Crystals of the WC type and their calculated density and volume per atom

Calculated density and volume per atom for 10 crystals of the WC type are given in the table. The calculations used PBEsol as implemented in VASP 6.6.1. Note that the mean atomic mass column comes from the chemical formula, not from the calculations.

```
crystal  density (g/cm³)  volume per atom (Å³)  mean atomic mass (u)
KLi                 0.87                 43.74                 23.02
MgO                 3.45                  9.69                 20.15
CaI                 4.38                 31.66                 83.49
BaS                 4.42                 31.79                 84.70
PbSe                8.29                 28.67                143.09
HfS                10.53                 16.60                105.28
InHg               10.58                 24.75                157.70
RhRu               12.63                 13.41                101.99
TaN                15.20                 10.65                 97.48
MoBi               23.82                 10.63                152.47
```

There is a general tendency for the density to be higher in crystals whose mean atomic mass is higher, with some departures. Compare PbSe with TaN. The mean atomic mass is 143.09 u for PbSe and 97.48 u for TaN, so it is higher for PbSe, yet the density of PbSe, 8.29 g/cm³, is lower than the 15.20 g/cm³ of TaN. For PbSe, the higher mean atomic mass is outweighed by a larger volume per atom, 28.67 Å³ as opposed to 10.65 Å³ for TaN. As density is mean atomic mass over volume per atom, this accounts for PbSe being the less dense crystal. Of the crystals listed, MoBi has the highest density, at 23.82 g/cm³, while KLi has the lowest, at 0.87 g/cm³.